Table of formation energy and density of states near the Fermi level for crystals that contain arsenic

This table contains calculated values of the formation energy and density of states near the Fermi level for 12 crystals that contain arsenic. The calculations were made with r2SCAN in VASP.

```
crystal      structure  formation energy (eV/atom)  DOS within 0.2 eV of the Fermi level (states/eV per atom)
Ce2GaSb4As        I4mm                      -0.589                                                       0.90
MoAs          P6_3/mmc                      -0.260                                                       0.45
CaNi2As2        I4/mmm                      -0.743                                                       0.49
AlInAs2          P-3m1                      -0.180                                                       0.32
LaRhAs          I4_1md                      -1.300                                                       0.51
YAs          CsCl type                      -1.251                                                       0.38
La2AsO2         I4/mmm                      -2.963                                                       0.22
CaIr2As2        I4/mmm                      -0.645                                                       0.36
Ta2AsP           P-6m2                      -0.819                                                       0.14
In4AsN3           Pmm2                      -0.052                                                       0.08
SbAs               R3m                      -0.009                                                       0.07
Mg3Sn2As2O2     I4/mmm                      -0.985                                                       0.03
```

The highest density of states near the Fermi level in the table is found for Ce2GaSb4As (0.90 states/eV per atom), the lowest for Mg3Sn2As2O2 (0.03 states/eV per atom). No systematic connection between the density of states near the Fermi level and the formation energy can be made out from the values listed.